Crystals of space group I4/mmm and their mean nearest-neighbour distance, minimum optical phonon frequency and maximum zone-centre phonon frequency without LO shift

I ran EAM calculations in LAMMPS for 11 crystals of space group I4/mmm. The table gives their mean nearest-neighbour distance, minimum optical phonon frequency and maximum zone-centre phonon frequency without LO shift.

```
crystal   mean nearest-neighbour distance (Å)  min. optical phonon at Γ (cm⁻¹)  max. phonon at Γ, no LO shift (cm⁻¹)
AgPd3                                    2.78                              127                                   206
Ni3Cu4                                   2.52                               80                                   266
CuPt2                                    2.63                               95                                   215
Pt3W                                     2.82                               85                                   154
AlAu2                                    2.83                               95                                   225
Fe4Pt                                    2.46                              123                                   292
Ni2Pt                                    2.49                              125                                   275
CoNi2Cu2                                 2.50                              117                                   292
W2Mo                                     2.74                              152                                   234
CuAu2                                    2.72                               77                                   177
NiCu3                                    2.54                              184                                   289
```

Mean nearest-neighbour distance and maximum zone-centre phonon frequency without LO shift mostly move in opposite directions. Where the mean nearest-neighbour distance is larger, the maximum zone-centre phonon frequency without LO shift is usually lower. AlAu2 is one case that doesn't fit. Its mean nearest-neighbour distance of 2.83 Å is larger than the 2.72 Å of CuAu2. Its maximum zone-centre phonon frequency without LO shift of 225 cm⁻¹ is higher than the 177 cm⁻¹ of CuAu2. Pt3W has a mean nearest-neighbour distance of 2.82 Å and AlAu2 one of 2.83 Å, nearly the same. The maximum zone-centre phonon frequency without LO shift is 154 cm⁻¹ for Pt3W but 225 cm⁻¹ for AlAu2.